### Point defects in crystals that contain tungsten: distance to the site's neighbours, change in volume per atom and density of states near the Fermi level

The following table collects calculated values of the distance to the site's neighbours, change in volume per atom and density of states near the Fermi level for 20 point defects in crystals that contain tungsten. Each value was obtained with PBE+D3(BJ), as implemented in the unnamed plane-wave code.

| crystal | crystal structure | defect | mean distance to neighbours (Å) | change in volume (%) | DOS within 0.4 eV of the Fermi level (states/eV per atom) |
|---|---|---|---|---|---|
| WMo3Te7S | Pm | As-doped, cell of 48 atoms | 2.542 | −0.4 | 0.33 |
| NbVW2S8 | Pmm2 | Cl-doped, cell of 24 atoms | 2.471 | −1.5 | 0.38 |
| VWS4 | P-6m2 | Nb-doped, cell of 24 atoms | 2.437 | 1.0 | 0.40 |
| NbWS4 | P-6m2 | 6.25% Cl, +3% biaxial strain in the (0001) plane | 2.512 | −1.0 | 0.42 |
| WMoTe4 | P2_1/m | 12.5% P | 2.481 | −3.2 | 0.39 |
| TaW3Te2S6 | P3m1 | Cl-doped, cell of 36 atoms | 2.471 | −0.1 | 0.16 |
| NbWSe2S2 | P-6m2 | I-doped, cell of 24 atoms | 2.765 | 1.8 | 0.41 |
| NbWTe2Se2 | P3m1 | Bi-doped, cell of 24 atoms | 2.914 | 3.8 | 0.38 |
| NbW3Te8 | Pm | Sn-doped, cell of 48 atoms | 2.968 | 1.3 | 0.37 |
| NbWMo2S8 | P-6m2 | In-doped, cell of 48 atoms | 2.548 | 1.7 | 0.33 |
| NbWTe4 | Cm | P-doped, cell of 36 atoms | 2.433 | −0.9 | 0.49 |
| VWSe2S2 | P3m1 | Bi-doped, cell of 24 atoms | 2.704 | 5.3 | 0.50 |
| NbWO4 | P-6m2 | Ta-doped, cell of 24 atoms | 2.043 | 0.2 | 0.33 |
| Nb2W2Se3S5 | P3m1 | As-doped, cell of 36 atoms | 2.583 | 0.1 | 0.39 |
| VWSeS3 | P3m1 | Te-doped, cell of 24 atoms | 2.674 | 1.7 | 0.30 |
| NbWTeSe3 | P3m1 | Ta-doped, cell of 24 atoms | 2.665 | 0.1 | 0.46 |
| TaW3Se4S4 | P3m1 | Sb-doped, cell of 36 atoms | 2.721 | 2.2 | 0.27 |
| W3MoTe8 | Pm | Sb-doped, cell of 24 atoms | 2.801 | −1.1 | 0.31 |
| WMoTe2Se2 | Pm | 6.25% Sb | 2.760 | −0.4 | 0.31 |
| TaW2MoS8 | Pmm2 | 25% Nb | 2.445 | 0.9 | 0.34 |

There is no discernible relation between the density of states near the Fermi level and the distance to the site's neighbours in these data. The density of states near the Fermi level ranges from 0.16 states/eV per atom for Cl-doped TaW3Te2S6 to 0.50 states/eV per atom for Bi-doped VWSe2S2.